The table below gives the lattice parameter c, volume per atom and band gap of 8 crystals of space group I4mm, all calculated with LDA in ABINIT.

```
crystal,c (Å),volume per atom (Å³),band gap (eV)
ZrTiPb2S2O4,11.28,16.8,1.3
ZrTiSn2S2O4,11.15,16.3,0.5
Ca2ZrTiS2O4,10.97,15.6,2.2
ZrTiCd2S2O4,10.90,15.3,0.6
BaHf2PbO6,8.22,13.7,3.5
ZrTiPb2O6,8.18,12.9,2.2
ZrTiGe2O6,8.79,12.6,1.5
BaTi2PbO6,7.99,12.1,1.9
```

Of all the crystals here, ZrTiPb2S2O4 has the largest lattice parameter c (11.28 Å) and BaTi2PbO6 the smallest (7.99 Å). If you compare two crystals, the one with the larger volume per atom usually has the larger lattice parameter c as well. There are exceptions, such as BaHf2PbO6 compared with ZrTiGe2O6. The volume per atom is larger for BaHf2PbO6, at 13.7 Å³ rather than 12.6 Å³, and yet the lattice parameter c is smaller, at 8.22 Å rather than 8.79 Å. The 4 crystals that contain sulfur have a mean lattice parameter c of 11.07 Å, compared with 8.29 Å for the rest.